## Table of lattice parameter a, phonon-limited resistivity at 300 K and electron mean free path at 300 K for crystals with the Heusler structure that contain ruthenium

We calculated the lattice parameter a, phonon-limited resistivity at 300 K and electron mean free path at 300 K of 7 crystals with the Heusler structure that contain ruthenium with r2SCAN, using the unnamed code, and the results are given below. The mean atomic mass followed directly from the chemical formula.

| crystal | a (Å) | mean atomic mass (u) | resistivity from phonons at 300 K (μΩ cm) | electron mean free path at 300 K (nm) |
|---|---|---|---|---|
| Al2RhRu | 5.951 | 64.5 | 3 | 42.0 |
| Al2CoRu | 5.821 | 53.5 | 3 | 32.9 |
| Al2NiRu | 5.846 | 53.4 | 7 | 27.3 |
| AlGaRu2 | 5.980 | 74.7 | 9 | 7.0 |
| Ti2RuMo | 6.211 | 73.2 | 11 | 6.3 |
| TiAlRu2 | 6.053 | 69.2 | 24 | 4.0 |
| TiTaRu2 | 6.224 | 107.7 | 34 | 4.3 |

Taken as a group, the 3 crystals that contain titanium averaged 23 μΩ cm in phonon-limited resistivity at 300 K, the remaining ones 6 μΩ cm. A longer electron mean free path at 300 K tended to go with a lower phonon-limited resistivity at 300 K. TiTaRu2 and TiAlRu2 went against this. TiTaRu2 had the longer electron mean free path at 300 K, 4.3 nm against 4.0 nm, but its phonon-limited resistivity at 300 K, 34 μΩ cm, was higher than the 24 μΩ cm of TiAlRu2.